**Films with (001) faces and their surface energy and mean nearest-neighbour distance**

For 11 films with (001) faces, the surface energy and mean nearest-neighbour distance were calculated with EAM. The program used was LAMMPS. The table below shows the results.

| crystal | crystal structure | film | surface energy (J/m²) | mean nearest-neighbour distance (Å) |
|---|---|---|---|---|
| Cu3Au2(001) | C2/m | 11.1 Å | 1.495 | 2.557 |
| FeCoNi(001) | P2/m | 18.4 Å | 1.579 | 2.495 |
| Fe2CoNi(001) | Cmcm | 4.1 Å | 1.665 | 2.429 |
| FeNi2(001) | P2/m | 18.1 Å | 1.722 | 2.437 |
| Fe(001) | bcc | 8.4 Å | 1.785 | 2.473 |
| Zr2Ag(001) | I4/mmm | 12.1 Å | 1.963 | 2.946 |
| TiW2(001) | C2/m | 9.0 Å | 1.988 | 2.692 |
| CoNi4(001) | C2/m | 15.7 Å | 2.073 | 2.471 |
| Co2Cu3(001) | Immm | 12.6 Å | 2.321 | 2.500 |
| NiCu2(001) | Immm | 11.2 Å | 2.489 | 2.505 |
| Al2CoNi(001) | Cmcm | 8.2 Å | 2.540 | 2.429 |

In this table, the surface energy and the mean nearest-neighbour distance show no clear relation.